This table collects PBE results for the electron affinity and mean nearest-neighbour distance of 8 films that contain oxygen. I performed the calculations with VASP 6.6.1.

\begin{tabular}{lrrrr}
\hline
crystal & crystal structure & film & electron affinity (eV) & mean nearest-neighbour distance (Å) \\
\hline
ZnAg2SnO4(010) & C2/m & 6.4 Å & 4.97 & 2.03 \\
MgZnO2(11-20) & P3m1 & 8.2 Å & 3.67 & 1.94 \\
LuNbO4(001) & P2/c & 7.8 Å & 3.90 & 1.94 \\
NbGaO4(100) & Cmmm & 9.8 Å & 6.63 & 1.91 \\
HfTiO4(100) & I-4m2 & 7.8 Å & 3.89 & 1.91 \\
Li2CrO3(001) & C2/c & 7.0 Å & 3.54 & 1.81 \\
KClO4(001) & Pnma & 7.4 Å & 1.97 & 1.70 \\
NaLiCl2O8(010) & Amm2 & 6.8 Å & 2.31 & 1.58 \\
\hline
\end{tabular}

As a rule, though not without exceptions, the crystals with a larger mean nearest-neighbour distance are also those whose electron affinity is larger. An exception is found for MgZnO2(11-20) and NbGaO4(100): the mean nearest-neighbour distance of MgZnO2(11-20) is larger (1.94 Å against 1.91 Å), yet its electron affinity is smaller (3.67 eV against 6.63 eV). NbGaO4(100) shows the largest electron affinity in the table, 6.63 eV, while KClO4(001) shows the smallest, 1.97 eV.